# Films that contain germanium: density of states near the Fermi level and mean nearest-neighbour distance

Here we collect 7 films that contain germanium and list their density of states near the Fermi level and mean nearest-neighbour distance. All values were calculated with LDA, using GPAW 26.7.0.

| crystal | crystal structure | film | DOS within 0.2 eV of the Fermi level (states/eV per atom) | mean nearest-neighbour distance (Å) |
|---|---|---|---|---|
| TiTaGe2(010) | Amm2 | 4.5 Å | 1.015 | 2.568 |
| Ge3C(11-20) | R3m | 5.4 Å | 0.437 | 2.073 |
| W3Si4Ge2(100) | C2/m | 17.8 Å | 0.316 | 2.537 |
| Ni2SiGe(010) | P2_1/m | 8.4 Å | 0.393 | 2.245 |
| Si2GeC(11-20) | R3m | 10.0 Å | 0.319 | 2.005 |
| CdGeTe2(100) | – | 12 Å, Cd at the surface | 0.336 | 2.854 |
| TaW3Si3Ge2(100) | – | 12 Å, Ta at the surface | 0.385 | 2.530 |

The density of states near the Fermi level runs from 0.316 states/eV per atom for W3Si4Ge2(100) up to 1.015 states/eV per atom for TiTaGe2(010). The mean nearest-neighbour distance and the density of states near the Fermi level of these crystals do not follow each other in any clear way. TiTaGe2(010) and W3Si4Ge2(100) have nearly the same mean nearest-neighbour distance, 2.568 Å and 2.537 Å, but clearly different densities of states near the Fermi level: 1.015 states/eV per atom and 0.316 states/eV per atom. It helps to group the crystals. Those that contain silicon, 4 in all, have a mean density of states near the Fermi level of 0.353 states/eV per atom, while the others come to 0.596 states/eV per atom.